This table collects 6 crystals that contain iodine together with their minimum direct gaps. The values come from calculations with PBE, run in Quantum ESPRESSO. A different method, PBE+D3(BJ), was used earlier to relax the crystal structures. The mean atomic mass is worked out from the formula, not from the calculations.

```
crystal,structure,mean atomic mass (u),minimum direct gap (eV)
YIO,P4/nmm,77,3.6
LaIO,P4/nmm,94,3.3
LaYGeI2,R3m,111,0.4
YI3,P-31m,117,2.7
LiBiI4,C2/m,121,2.0
SbI3,P-31m,126,1.7
```

Crystals with a higher mean atomic mass mostly have a smaller minimum direct gap. LiBiI4 and LaYGeI2 go against this. With 121 u, LiBiI4 has the higher mean atomic mass (for LaYGeI2 it is 111 u), but the minimum direct gap of LiBiI4, 2.0 eV, is larger than that of LaYGeI2, 0.4 eV. The minimum direct gap runs from 0.4 eV for LaYGeI2 up to 3.6 eV for YIO.